Crystals that contain lanthanum: volume per atom and density

Calculations with AM05 in VASP gave the volume per atom and density shown here for 6 crystals that contain lanthanum.

| crystal | volume per atom (Å³) | density (g/cm³) |
|---|---|---|
| LaSbTe (P4/nmm) | 30.12 | 7.13 |
| LaRh3C (Pm-3m) | 14.69 | 10.39 |
| LaRhGe3 (I4mm) | 19.31 | 7.91 |
| LaRu2 (cubic Laves) | 18.22 | 10.36 |
| La2SbO2 (I4/mmm) | 22.34 | 6.42 |
| LaRu2P2 (I4/mmm) | 16.98 | 7.88 |

Of all entries, LaSbTe has the largest volume per atom, 30.12 Å³, and LaRh3C the smallest volume per atom, 14.69 Å³. The table shows a tendency for the volume per atom to be smaller in crystals whose density is higher.

Against the trend, LaSbTe, although its density (7.13 g/cm³) is higher than that of La2SbO2 (6.42 g/cm³), has a volume per atom of 30.12 Å³, which is larger than the 22.34 Å³ of La2SbO2. That LaSbTe is denser than La2SbO2 despite a larger volume per atom is due to the mean atomic mass, which is 129 u in LaSbTe and 86 u in La2SbO2.